Quantum ESPRESSO was used to compute the surface energy, work function and density of states near the Fermi level of 8 films that contain gold with PBE. The table collects the results.

```
crystal         crystal structure    film  surface energy (J/m²)  work function (eV)  DOS within 0.2 eV of the Fermi level (states/eV per atom)
AuPt(10-10)                  R-3m   4.9 Å                   1.19                 5.7                                                        1.0
Zn2CoAu(110)               P4/mmm   6.6 Å                   1.09                 4.8                                                        1.0
AuPdSn2(11-20)              P-3m1   8.5 Å                   0.78                 4.4                                                        0.5
CrAu4(110)                   I4/m   9.2 Å                   1.02                 5.0                                                        0.5
In2Au(100)                 P4/nmm   7.1 Å                   0.36                 3.8                                                        0.4
Au3Pd(100)                   C2/m   9.4 Å                   0.94                 5.2                                                        0.4
Mg3Au(0001)              P6_3/mmc  12.9 Å                   0.87                 3.3                                                        0.3
SrAu2(11-20)               P6/mmm   7.2 Å                   0.71                 3.5                                                        0.3
```

AuPt(10-10) has the largest work function in the table, at 5.7 eV. Mg3Au(0001) has the smallest, at 3.3 eV. In most cases, the crystal with the higher surface energy also has the larger work function. Zn2CoAu(110) and Au3Pd(100) go against the trend. The surface energy is 1.09 J/m² for Zn2CoAu(110) and 0.94 J/m² for Au3Pd(100). But the work function is 4.8 eV for Zn2CoAu(110) and 5.2 eV for Au3Pd(100), so it is smaller for Zn2CoAu(110).